## Calculated values of electron affinity and band gap for films that contain selenium

Using LDA in VASP 6.6.1, we calculated the electron affinity and band gap of 17 films that contain selenium, which the table below summarizes. The calculations start from structures previously relaxed with r2SCAN.

| crystal | crystal structure | film | electron affinity (eV) | band gap (eV) |
|---|---|---|---|---|
| ThSeO(100) | P4/nmm | 8.0 Å | 3.185 | 1.70 |
| Mg4Se3S(11-20) | P-6m2 | 11.1 Å | 3.512 | 2.04 |
| BeSe(110) | zinc blende | 20.1 Å | 3.920 | 2.17 |
| ZnCd2Te2Se(010) | Imm2 | 4.4 Å | 4.055 | 1.40 |
| TlAgSe(010) | Pnma | 11.5 Å | 4.143 | 0.92 |
| BeCd4Te3Se2(010) | Cm | 8.7 Å | 4.260 | 1.47 |
| InCuSe2(110) | I-42d | 4.1 Å | 4.286 | 1.34 |
| Cd5Te4Se(100) | I-4m2 | 9.1 Å | 4.344 | 1.18 |
| Zn2CdSe3(11-20) | P3m1 | 8.2 Å | 4.395 | 1.52 |
| MgCdSe2(11-20) | R-3m | 3.9 Å | 4.402 | 1.18 |
| Cd2TeSe(100) | Pmn2_1 | 8.9 Å | 4.441 | 1.26 |
| ZnHgSe2(11-20) | P3m1 | 6.2 Å | 4.545 | 1.40 |
| CdHgTeSe(11-20) | P3m1 | 9.1 Å | 4.722 | 0.93 |
| In2CuAsSe2(100) | I-4m2 | 8.4 Å | 4.730 | 0.24 |
| Cd3SeS2(010) | Imm2 | 12.6 Å | 4.883 | 1.10 |
| CuGeAsSe(11-20) | R3m | 7.9 Å | 4.952 | 0.27 |
| InAgSe2(110) | I-42d | 10.7 Å | 4.964 | 0.90 |

Of the crystals in the table, InAgSe2(110) has the largest electron affinity (4.964 eV) and ThSeO(100) the smallest electron affinity (3.185 eV). Crystals with a larger band gap tend to have a smaller electron affinity. ZnHgSe2(11-20) departs from this trend. Its band gap is larger than that of TlAgSe(010) (1.40 eV against 0.92 eV), yet its electron affinity is larger (4.545 eV against 4.143 eV).